**Computed surface energy and band gap in films that contain zinc**

We calculated the surface energy and band gap of 15 films that contain zinc with PBEsol in the unnamed code and give the results in the table.

| crystal | crystal structure | film | surface energy (J/m²) | band gap (eV) |
|---|---|---|---|---|
| ZnGaAu(10-10) | P-62m | 18.8 Å | 1.0 | 0.0 |
| ZnCu(11-20) | R-3m | 7.9 Å | 1.5 | 0.0 |
| Zn2Ag(10-10) | P6_3/mmc | 4.4 Å | 1.0 | 0.0 |
| Zn2NiCu(110) | Pmmm | 6.3 Å | 1.5 | 0.0 |
| K2ZnCdBi2(11-20) | P-6m2 | 7.2 Å | 0.4 | 0.2 |
| ZnHg4Te4Se(11-20) | R3m | 6.7 Å | 0.2 | 0.8 |
| ZnSnTeSe(11-20) | R3m | 8.1 Å | 0.1 | 1.0 |
| Mg3ZnO4(11-20) | R-3m | 6.0 Å | 2.1 | 1.5 |
| Zn2CdTe3(100) | I-4m2 | 8.8 Å | 0.3 | 1.6 |
| Zn2Cd3Te3S2(11-20) | R3m | 6.4 Å | 0.3 | 1.7 |
| Mg3Zn2CdO6(10-10) | P31m | 10.0 Å | 1.2 | 1.8 |
| Zn3Hg2Se5(100) | Imm2 | 4.1 Å | 0.3 | 1.8 |
| Zn5Te4Se(11-20) | R3m | 8.5 Å | 0.3 | 1.8 |
| Mg5Zn2O7(100) | C2/m | 9.4 Å | 1.3 | 2.0 |
| ZnS(11-20) | R3m | 5.7 Å | 0.5 | 2.7 |

The surface energy is highest for Mg3ZnO4(11-20) (2.1 J/m²) and lowest for ZnSnTeSe(11-20) (0.1 J/m²). Knowing the band gap of a crystal in this set says little about its surface energy. The mean surface energy is 1.5 J/m² for the 3 crystals that contain oxygen and 0.6 J/m² for those that do not.